This table collects calculated mean nearest-neighbour distance and surface energy for 10 films with (0001) faces that contain oxygen, obtained with PET-MAD-S 1.6 in UPET 0.3.1.

| crystal | crystal structure | film | mean nearest-neighbour distance (Å) | surface energy (J/m²) |
|---|---|---|---|---|
| SiO2(0001) | P3_121 | 7.3 Å | 1.58 | 2.5 |
| GeO2(0001) | P3_221 | 5.8 Å | 1.69 | 1.9 |
| Y2O3(0001) | R-3c | 10.1 Å | 2.17 | 1.6 |
| In2O3(0001) | R-3c | 7.3 Å | 2.06 | 1.3 |
| Ga2O3(0001) | R-3c | 9.1 Å | 1.87 | 1.2 |
| Mo2P2O(0001) | R-3m | 6.2 Å | 2.06 | 1.2 |
| MgGeO3(0001) | R-3 | 18.6 Å | 1.89 | 1.1 |
| SnO2(0001) | P3_121 | 6.3 Å | 1.97 | 0.9 |
| La2O3(0001) | P-3m1 | 5.9 Å | 2.42 | 0.8 |
| CO2(0001) | P3_221 | 7.7 Å | 1.33 | -0.9 |

The table shows no clear relation between the surface energy and the mean nearest-neighbour distance.